### Calculated shear modulus, mean nearest-neighbour distance, Poisson's ratio and entropy at 298 K for a set of crystals of space group P3m1 that contain tellurium

The table below collects the shear modulus, mean nearest-neighbour distance, Poisson's ratio and entropy at 298 K of 11 crystals of space group P3m1 that contain tellurium, all of which were calculated at the PBEsol level with VASP 6.6.1.

\begin{tabular}{lrrrr}
\hline
crystal & shear modulus (GPa) & mean nearest-neighbour distance (Å) & Poisson's ratio & entropy at 298 K (J/(K·mol of atoms)) \\
\hline
Cd2TeS & 14.0 & 2.600 & 0.3686 & 42.66 \\
CdHgTeSe & 13.4 & 2.698 & 0.3651 & 49.13 \\
MgCd2TeS2 & 15.6 & 2.560 & 0.3601 & 37.28 \\
MgHg2Te3 & 12.6 & 2.806 & 0.3565 & 48.60 \\
HgCdTe2 & 13.4 & 2.817 & 0.3539 & 50.67 \\
MgCd2Te3 & 13.3 & 2.800 & 0.3500 & 44.71 \\
MgCd2Te2Se & 14.1 & 2.712 & 0.3495 & 43.16 \\
Zn2HgTeSe2 & 20.7 & 2.496 & 0.3307 & 42.57 \\
HgZnTe2 & 17.2 & 2.685 & 0.3289 & 47.62 \\
MgZn2Te3 & 18.2 & 2.651 & 0.3208 & 40.61 \\
Zn2TeS & 26.9 & 2.402 & 0.3049 & 36.08 \\
\hline
\end{tabular}

On the whole, the entropy at 298 K and the mean nearest-neighbour distance rise together: where the entropy at 298 K is higher, the mean nearest-neighbour distance is usually larger too. One departure from the trend concerns CdHgTeSe and MgCd2Te3. Although the entropy at 298 K of CdHgTeSe is higher, at 49.13 J/(K·mol of atoms) compared with 44.71 J/(K·mol of atoms), its mean nearest-neighbour distance is smaller, 2.698 Å against 2.800 Å.